For 10 crystals that contain cadmium, the minimum direct gap and maximum zone-centre phonon frequency without LO shift have been calculated with r2SCAN, using the unnamed plane-wave code. The results are collected in the table below.

```
crystal             minimum direct gap (eV)  max. phonon at Γ, no LO shift (cm⁻¹)
Y2CdSiO6 (R-3)                         4.71                                738.35
ZrCdO3 (R3c)                           3.21                                749.65
Mg5CdS6 (C2/m)                         2.67                                337.67
Mg2ZnCdTe4 (P3m1)                      1.65                                280.38
MgCd5Se6 (P3m1)                        1.31                                298.08
BaCd2P2 (P-3m1)                        1.22                                258.36
MgCd2HgSe4 (I-42m)                     1.12                                282.03
Zn3CdTe2Se2 (P3m1)                     0.43                                222.93
Cd2HgSe3 (P3m1)                        0.30                                187.88
CdCu2GeSe4 (I-42m)                     0.16                                263.62
```

A higher maximum zone-centre phonon frequency without LO shift is, for the most part, accompanied by a larger minimum direct gap. CdCu2GeSe4 and Zn3CdTe2Se2 form an exception: the higher maximum zone-centre phonon frequency without LO shift belongs to CdCu2GeSe4 (263.62 cm⁻¹, compared with 222.93 cm⁻¹), whereas its minimum direct gap (0.16 eV) is smaller than that of Zn3CdTe2Se2 (0.43 eV).